Change in volume per atom, distance to the site's neighbours and density of states near the Fermi level for a set of point defects in crystals that contain aluminium

For 8 point defects in crystals that contain aluminium, the change in volume per atom, distance to the site's neighbours and density of states near the Fermi level were calculated with r2SCAN+rVV10, using the unnamed plane-wave code, and are given in the following table.

```
crystal   crystal structure                      defect  change in volume (%)  mean distance to neighbours (Å)  DOS within 0.4 eV of the Fermi level (states/eV per atom)
TaAl5Rh4             P4/mmm  Ge-doped, cell of 40 atoms                   0.2                            2.554                                                       0.34
CaAl2           cubic Laves  Cd-doped, cell of 48 atoms                   0.5                            2.861                                                       0.47
Al5Mo                  R-3c  Ni-doped, cell of 48 atoms                  −0.6                            2.718                                                       0.22
Y2AlSi2                Immm                    6.25% Ga                   0.4                            2.552                                                       0.42
Al3Ni                  Cmmm                      25% Pd                   2.1                            2.748                                                       0.37
Al4Ni3Rh             P4/mmm  Cu-doped, cell of 32 atoms                   0.5                            2.492                                                       0.44
Al2Pt          antifluorite  Ga-doped, cell of 48 atoms                   0.3                            2.622                                                       0.35
BaAl4                I4/mmm                       5% Si                  −0.5                            2.639                                                       0.26
```

Crystals with a higher density of states near the Fermi level tend to have a larger change in volume per atom as well. A counterexample is provided by Cd-doped CaAl2 and Al3Ni with 25% Pd. The density of states near the Fermi level is 0.47 states/eV per atom for Cd-doped CaAl2 and 0.37 states/eV per atom for Al3Ni with 25% Pd, so that of Cd-doped CaAl2 is higher. The change in volume per atom is 0.5 % for Cd-doped CaAl2 and 2.1 % for Al3Ni with 25% Pd, so that of Cd-doped CaAl2 is smaller. The highest density of states near the Fermi level in the table belongs to Cd-doped CaAl2, with 0.47 states/eV per atom, and the lowest to Ni-doped Al5Mo, with 0.22 states/eV per atom.